## Crystals that contain titanium and their calculated mean nearest-neighbour distance and maximum zone-centre phonon frequency without LO shift

Listed below are the calculated mean nearest-neighbour distance and maximum zone-centre phonon frequency without LO shift of 19 crystals that contain titanium. All values come from PBEsol calculations carried out in the unnamed code. These calculations say nothing about whether each crystal can be made. Some of them exist only on paper.

```
crystal,structure,mean nearest-neighbour distance (Å),"max. phonon at Γ, no LO shift (cm⁻¹)"
TiSiO4,P-3m1,1.69,1119.9
ZrTi2Pb3O9,Cm,2.01,799.5
Ti3GeO8,Cmmm,1.92,796.3
TiSnPb2O6,Amm2,2.04,769.6
ThTi2O6,C2/m,1.93,750.9
SrSc2TiO6,R32,1.96,746.7
Ba2ZrTiO6,Amm2,2.12,708.8
HfTi2TaN4,Pmm2,2.15,696.6
TiTaN2,P-6m2,2.15,695.4
TiTaNb2C4,P3m1,2.10,680.8
ZrHf2TiN4,P4mm,2.18,646.9
Ti3AlGe,Pm-3m,2.50,495.3
PbTiO3,cubic perovskite,2.12,484.6
TiAlRu2,P4/mmm,2.60,366.5
Ti2Al5Mo,P4/mmm,2.74,349.7
TiTe2,Fd-3m,2.75,254.7
TiCu3,Cu3Au type,2.63,238.3
TiNi2Pt,Heusler,2.54,208.6
TiAu4,I4/m,2.79,208.1
```

The mean nearest-neighbour distance ranges from 1.69 Å for TiSiO4 to 2.79 Å for TiAu4. The table shows a tendency for the maximum zone-centre phonon frequency without LO shift to be lower in crystals whose mean nearest-neighbour distance is larger. One exception concerns Ti2Al5Mo and TiNi2Pt. The mean nearest-neighbour distance is larger for Ti2Al5Mo (2.74 Å) than for TiNi2Pt (2.54 Å), while the maximum zone-centre phonon frequency without LO shift of Ti2Al5Mo, at 349.7 cm⁻¹, is higher than that of TiNi2Pt, at 208.6 cm⁻¹.